**Calculated surface energy and density of states near the Fermi level of films that contain lithium**

The table below lists the surface energy and density of states near the Fermi level of 17 films that contain lithium, all calculated with PBEsol in VASP 6.6.1.

\begin{tabular}{lrrrr}
\hline
crystal & crystal structure & film & surface energy (J/m²) & DOS within 0.2 eV of the Fermi level (states/eV per atom) \\
\hline
Li5Al4(10-10) & P-3m1 & 11.5 Å & 1.006 & 0.29 \\
Li2InAg(110) & F-43m & 9.2 Å & 0.849 & 0.30 \\
LiCdCu2(10-10) & P6\_3/mmc & 7.3 Å & 1.333 & 0.38 \\
LiGaAu(110) & half-Heusler & 19.1 Å & 0.689 & 0.39 \\
LiPd2Sn(110) & Heusler & 4.4 Å & 1.017 & 0.43 \\
LiTiS2(10-10) & P-3m1 & 8.8 Å & 0.689 & 0.45 \\
Li2AgGe(110) & Heusler & 4.4 Å & 0.605 & 0.47 \\
Li3Cd(110) & Fm-3m & 13.9 Å & 0.653 & 0.49 \\
Ba2LiOsO6(110) & Fm-3m & 11.4 Å & 0.684 & 0.51 \\
LiMg(110) & CsCl type & 14.5 Å & 0.738 & 0.51 \\
LiVO2(11-20) & R-3m & 6.9 Å & 1.593 & 0.53 \\
LiOsO3(11-20) & R3c & 5.0 Å & 1.374 & 0.55 \\
LiNiSO(11-20) & P3m1 & 7.5 Å & 1.131 & 0.58 \\
BaLi2Ga2(100) & I4/mmm & 4.9 Å & 0.540 & 0.59 \\
Li2CuO2(010) & Immm & 5.5 Å & 0.698 & 0.68 \\
Li2ScAg2(110) & C2/m & 6.9 Å & 1.038 & 0.71 \\
CaLi2(100) & I4/mmm & 9.5 Å & 0.544 & 0.83 \\
\hline
\end{tabular}

For these crystals, the surface energy and the density of states near the Fermi level seem to vary independently of each other.